# Point defects in crystals that contain oxygen: distance to the site's neighbours and change in volume per atom

The table lists distance to the site's neighbours and change in volume per atom for 10 point defects in crystals that contain oxygen, calculated with PBEsol in the unnamed plane-wave code.

\begin{tabular}{lrrrr}
\hline
crystal & crystal structure & defect & mean distance to neighbours (Å) & change in volume (\%) \\
\hline
BaWO4 & I4\_1/a & P-doped, cell of 24 atoms & 2.2706 & 4.404 \\
MgZn2O3 & Cm & La-doped, cell of 36 atoms & 2.2600 & 4.264 \\
La2CuO4 & I4/mmm & Se-doped, cell of 35 atoms & 2.7286 & 3.831 \\
MgZn4O5 & I4/mmm & Sn-doped, cell of 50 atoms & 2.3044 & 2.868 \\
CaMo2PbO8 & I-4 & 3.12\% Cl & 2.3768 & 2.313 \\
In2O3 & R3m & Pb-doped, cell of 35 atoms & 2.1401 & 1.425 \\
MgO & rock salt & Pd-doped, cell of 54 atoms & 2.2080 & 0.998 \\
Ca2VO3 & C2/m & Zr-doped, cell of 48 atoms & 2.2370 & 0.958 \\
Cu2O & P4\_2/nnm & Mn-doped, −1.5\% biaxial strain in the (001) plane, cell of 24 atoms & 1.8717 & 0.728 \\
Ba3SiO5 & I4/mcm & Ge-doped, cell of 72 atoms & 1.7633 & 0.479 \\
\hline
\end{tabular}

As a rule, the distance to the site's neighbours is larger in crystals whose change in volume per atom is larger. La-doped MgZn2O3 and CaMo2PbO8 with 3.12% Cl go against this tendency. La-doped MgZn2O3 has the larger change in volume per atom (4.264 % against 2.313 %), yet its distance to the site's neighbours is smaller: 2.2600 Å against 2.3768 Å. At the top of the distance to the site's neighbours range is Se-doped La2CuO4 with 2.7286 Å. At the bottom is Ge-doped Ba3SiO5 with 1.7633 Å.